Density and volume per atom for a set of crystals that contain nickel

This table holds calculated density and volume per atom for 13 crystals that contain nickel. The calculations used PBEsol and were run in VASP. Unlike the other columns, the mean atomic mass follows directly from the formula.

```
crystal     structure  density (g/cm³)  mean atomic mass (u)  volume per atom (Å³)
In2NiAgPd        P3m1              9.4                   101                  17.7
NiPtGe2          P4mm             11.5                   100                  14.4
NiIrGe2        P2_1/m             11.4                    99                  14.5
Zr6NiTe2        P-62m              7.7                    96                  20.6
Nb2NiIrSi2       R-3m              8.4                    82                  16.3
Fe5Ni4Pt       P4/mmm             10.3                    71                  11.4
Ni2As           P-62m              8.8                    64                  12.1
Co3Ni4Ge4        P3m1              8.9                    64                  11.9
Ni6Ge2P         P-62m              8.6                    59                  11.4
Ni2SeO           R-3m              7.8                    53                  11.4
Al3InNi2         Fmm2              5.9                    52                  14.8
NiSi             Cmmm              6.5                    43                  11.1
CoNi2B3          C2/m              7.5                    35                   7.8
```

Crystals with a larger volume per atom mostly have a higher mean atomic mass as well. Compare Al3InNi2 with Fe5Ni4Pt. The volume per atom is 14.8 Å³ for Al3InNi2 and 11.4 Å³ for Fe5Ni4Pt. The mean atomic mass is 52 u for Al3InNi2 and 71 u for Fe5Ni4Pt, so Al3InNi2 has the lower mean atomic mass despite its larger volume per atom.